# Crystals of space group Amm2: band gap, formation energy and volume per atom

The table below lists the band gap, formation energy and volume per atom of 8 crystals of space group Amm2, calculated with PBE in Quantum ESPRESSO 7.5. The mean atomic mass follows from the formula alone and is not computed.

```
crystal    band gap (eV)  mean atomic mass (u)  formation energy (eV/atom)  volume per atom (Å³)
AlGa3SbP3          0.000                    56                      -0.322                23.083
Sr2TiSnO6          2.405                    44                      -2.621                13.203
Al4AsN3            0.000                    28                      -0.777                13.321
Ti2Pb2SO5          1.729                    62                      -2.062                15.926
KLaRu2O6           0.000                    48                      -1.647                12.514
ZrTi3S6O2          0.161                    38                      -1.624                18.149
ScTaPb2O6          2.896                    74                      -2.353                14.175
Ba8Bi2AsP          0.000                   135                      -0.779                41.714
```

The highest formation energy in the table belongs to AlGa3SbP3, with -0.322 eV/atom. The lowest belongs to Sr2TiSnO6, with -2.621 eV/atom. In general, the larger the band gap, the lower the formation energy, although the trend is not strict.

The trend does not hold for every pair. ZrTi3S6O2 has the larger band gap (0.161 eV against 0.000 eV), yet its formation energy is higher than that of KLaRu2O6 (-1.624 eV/atom against -1.647 eV/atom). Averaged over the 5 crystals that contain oxygen, the formation energy is -2.061 eV/atom, compared with -0.626 eV/atom for the remaining crystals.

Calculations with PBE usually yield band gaps that are smaller than measured.